### Calculated surface energy, work function and mean nearest-neighbour distance for films with (101) faces

Here we have 8 films with (101) faces, and the table gives their surface energy, work function and mean nearest-neighbour distance as we calculate them with PBEsol in GPAW 26.7.0.

| crystal | crystal structure | film | surface energy (J/m²) | work function (eV) | mean nearest-neighbour distance (Å) |
|---|---|---|---|---|---|
| In(101) | I4/mmm | 10.8 Å | 0.41 | 3.81 | 3.2107 |
| Ta2Si(101) | I4/mcm | 3.9 Å | 2.71 | 4.20 | 2.5791 |
| KFe2As2(101) | I4/mmm | 3.6 Å | 1.01 | 4.34 | 2.5127 |
| CaCo2As2(101) | I4/mmm | 3.7 Å | 1.19 | 4.54 | 2.3465 |
| LaRu2P2(101) | I4/mmm | 11.3 Å | 1.74 | 4.69 | 2.4564 |
| LaMn2Si2(101) | I4/mmm | 3.7 Å | 2.03 | 4.72 | 2.4749 |
| WSi2(101) | I4/mmm | 14.8 Å | 2.41 | 5.08 | 2.5682 |
| PtS(101) | P4_2/mmc | 6.0 Å | 0.87 | 5.52 | 2.2557 |

In(101) has the largest mean nearest-neighbour distance in the table, 3.2107 Å, and PtS(101) has the smallest, 2.2557 Å. The table shows a clear tendency. Crystals whose work function is larger mostly have a mean nearest-neighbour distance that is smaller. Take WSi2(101) and CaCo2As2(101). The work function of WSi2(101) is larger, 5.08 eV against 4.54 eV, but its mean nearest-neighbour distance, 2.5682 Å, is larger than that of CaCo2As2(101), 2.3465 Å.